These are calculated values, not measured ones: band gaps for 9 crystals of space group Pm that contain oxygen, computed with HSE06@PBE using GPAW. All geometries come from an earlier relaxation with PBEsol. The mean atomic mass is given by the composition, so it does not come out of the calculations.

```
crystal      mean atomic mass (u)  band gap (eV)
Ta3SbO10                       59            3.6
TaNbO5                         51            3.6
MgZn2GaInO6                    40            2.7
SiGeSn2O8                      39            3.3
CdSnH2O4                       37            2.7
Mg3Zn4CdO8                     36            2.5
MgZn3O4                        36            3.1
Mg3CdO4                        31            3.2
MgBe3O4                        14            7.4
```

MgBe3O4 has the largest band gap in the table at 7.4 eV, and Mg3Zn4CdO8 the smallest band gap at 2.5 eV. The band gap does not follow the mean atomic mass in any clear way across these crystals.